Crystals with the cubic Laves structure: lattice parameter a and bulk modulus

Values of lattice parameter a and bulk modulus were computed with PBEsol in the unnamed plane-wave code for 10 crystals with the cubic Laves structure. They are listed below.

```
crystal	a (Å)	bulk modulus (GPa)
CsBi2	9.64	31
KBi2	9.45	33
NaCu2	7.11	71
MgAg2	7.67	85
LaRh2	7.58	154
TaV2	7.05	212
HfW2	7.54	234
ScIr2	7.32	239
Co2Mo	6.53	271
TaCo2	6.64	272
```

The bulk modulus is highest for TaCo2 (272 GPa) and lowest for CsBi2 (31 GPa). For most crystals in the table, a larger lattice parameter a corresponds to a lower bulk modulus. LaRh2 has a larger lattice parameter a than NaCu2 (7.58 Å against 7.11 Å), but its bulk modulus is higher (154 GPa against 71 GPa). The lattice parameter a of NaCu2 is 7.11 Å and that of TaV2 is 7.05 Å, almost equal. Their bulk moduli differ clearly, 71 GPa against 212 GPa.